Work function and density of states near the Fermi level of films that contain phosphorus

What follows is a table of 6 films that contain phosphorus with their work function and density of states near the Fermi level. None of the values is measured. All were calculated at the rev-vdW-DF2 level using VASP. Before these calculations, the structures had been relaxed with a different method, PBE.

```
crystal         crystal structure    film  work function (eV)  DOS within 0.2 eV of the Fermi level (states/eV per atom)
TaNbAsP(010)                 Imm2   5.1 Å                 4.7                                                       0.98
CoWP(100)                    Pnma  11.6 Å                 5.2                                                       0.79
Ir2P(111)            antifluorite   6.5 Å                 5.2                                                       0.53
In2SbP(11-20)                R-3m   8.0 Å                 4.4                                                       0.47
WP2(100)                     C2/m  14.9 Å                 4.9                                                       0.45
AlIn2SbP2(100)               I4mm   7.4 Å                 5.1                                                       0.34
```

Between the density of states near the Fermi level and the work function there is no clear relation in this table.